Below, 7 crystals with the cubic perovskite structure with their band gap and volume per atom, each value calculated at the r2SCAN level in the unnamed code.

\begin{tabular}{lrr}
\hline
crystal & band gap (eV) & volume per atom (Å³) \\
\hline
LuAlO3 & 3.6 & 9.763 \\
AlBiO3 & 2.1 & 10.607 \\
SrFeO3 & 0.0 & 11.221 \\
NaWO3 & 0.0 & 11.652 \\
NaMgF3 & 7.1 & 11.749 \\
KMgF3 & 8.3 & 12.617 \\
RbMgF3 & 8.3 & 13.384 \\
\hline
\end{tabular}

Volume per atom tends to follow band gap: the entries with a larger band gap mostly show a larger volume per atom. LuAlO3 and NaWO3 do not fit the tendency. The band gap of LuAlO3 is larger (3.6 eV against 0.0 eV), while its volume per atom is smaller (9.763 Å³ against 11.652 Å³). Of all entries, RbMgF3 has the largest volume per atom, at 13.384 Å³. LuAlO3 has the smallest, at 9.763 Å³. Splitting the table, the 4 crystals that contain oxygen average 10.811 Å³ in volume per atom, against 12.583 Å³ for all others. The substitution series NaMgF3 11.749 Å³, KMgF3 12.617 Å³, RbMgF3 13.384 Å³ shows volume per atom rising with every step down the group.